## Computed minimum direct gap and electron affinity for a set of films with (11-20) faces

For 11 films with (11-20) faces, the table gives the minimum direct gap and electron affinity as calculated with TPSS. The calculations were run in VASP. Before these calculations, the structures had been relaxed with a different method, PBE.

```
crystal           crystal structure             film  minimum direct gap (eV)  electron affinity (eV)
LiBiO3(11-20)                  R-3c            5.5 Å                    0.539                     6.5
AlGaIn2N4(11-20)               P3m1            5.1 Å                    0.681                     4.5
GaInAs2(11-20)                  R3m            8.4 Å                    1.037                     3.9
GaInSb2(11-20)                 P3m1            9.1 Å                    1.071                     3.8
MgZnO2(11-20)                  P3m1            9.9 Å                    2.152                     3.6
Zn2TeSe(11-20)                 P3m1            8.4 Å                    2.030                     3.6
HgGeAsN(11-20)                 P3m1            3.9 Å                    1.782                     3.5
SiGe(11-20)                    P3m1  7.9 Å, H-capped                    1.275                     3.4
Mg2PCl(11-20)                  P3m1           11.9 Å                    1.768                     3.2
ZnTe(11-20)                wurtzite            8.7 Å                    2.190                     3.2
SnC(11-20)                 wurtzite  3.6 Å, H-capped                    4.120                     1.7
```

The electron affinity mostly runs against the minimum direct gap, so that a larger minimum direct gap tends to come with a smaller electron affinity. This does not hold for MgZnO2(11-20) and Mg2PCl(11-20). Although MgZnO2(11-20) has the larger minimum direct gap of the two (2.152 eV against 1.768 eV), its electron affinity is larger, at 3.6 eV against 3.2 eV. Likewise, Zn2TeSe(11-20) has a larger minimum direct gap than SiGe(11-20) (2.030 eV and 1.275 eV), while its electron affinity is larger than that of SiGe(11-20) (3.6 eV and 3.4 eV). The largest electron affinity in the table belongs to LiBiO3(11-20) (6.5 eV), and the smallest to SnC(11-20) (1.7 eV).